# Calculated ionisation energy and band gap of films that contain gallium

For 8 films that contain gallium, the ionisation energy and band gap given below were calculated with r2SCAN+D3(BJ) using GPAW. Before these calculations, the structures were relaxed with PBE.

```
crystal              crystal structure                     film  ionisation energy (eV)  band gap (eV)
Ga3Sb2P(100)                     I-4m2                    8.5 Å                    4.79           0.59
Al5Ga5Sb4As6(11-20)                  –  10 Å, Sb at the surface                    4.86           0.65
GaN(001)                     rock salt                   10.7 Å                    4.89           0.15
GaCuSe2(110)                     I-42d                   10.0 Å                    5.34           1.17
GaInAs2(11-20)                    P3m1                    4.2 Å                    5.68           2.03
Ga2Se3(010)                         Cc                    6.0 Å                    5.88           1.78
LiGaSe2(11-20)                     R3m                    4.1 Å                    6.56           3.02
Ga2O3(100)                        C2/m                   12.1 Å                    7.42           2.59
```

A larger band gap tends to go with a higher ionisation energy. Although the band gap of Ga3Sb2P(100) is larger than that of GaN(001) (0.59 eV against 0.15 eV), its ionisation energy is lower (4.79 eV against 4.89 eV).